### Calculated minimum optical phonon frequency, lattice parameter a and maximum zone-centre phonon frequency without LO shift of crystals of space group Fm-3m that contain oxygen

For each of 15 crystals of space group Fm-3m that contain oxygen, the table gives minimum optical phonon frequency, lattice parameter a and maximum zone-centre phonon frequency without LO shift. Values are results of SevenNet-0 calculations carried out with SevenNet.

```
crystal    min. optical phonon at Γ (cm⁻¹)  a (Å)  max. phonon at Γ, no LO shift (cm⁻¹)
Sr2CrPbO6                          −177.65  8.169                                   604
Ba2CoReO6                            98.42  8.194                                   674
SrZrRu2O6                          −360.76  7.855                                   710
Ba2LaPO6                            104.68  8.312                                   738
Sr2SnPbO6                          −187.99  8.408                                   744
TaPb2BiO6                          −197.96  8.623                                   774
Sr2ZrPbO6                          −180.74  8.479                                   780
HfTiPb2O6                          −137.82  8.124                                   797
BaSrZr2O6                          −131.25  8.454                                   804
K2TaSbO6                            130.47  8.048                                   809
Sr2ZrTiO6                          −142.19  8.135                                   816
BaCaZr2O6                          −175.90  8.421                                   817
Ce2ZrNiO6                          −294.81  8.098                                   826
TaInSn2O6                          −199.74  8.250                                   838
HfTiGe2O6                          −296.38  7.966                                   924
```

Of the crystals listed, TaPb2BiO6 has the largest lattice parameter a, at 8.623 Å, and SrZrRu2O6 the smallest, at 7.855 Å. Within this set, the minimum optical phonon frequency does not follow the lattice parameter a in any evident way.

Negative entries in the phonon frequency table denote imaginary frequencies. Their presence shows that the structure is not stable in this form.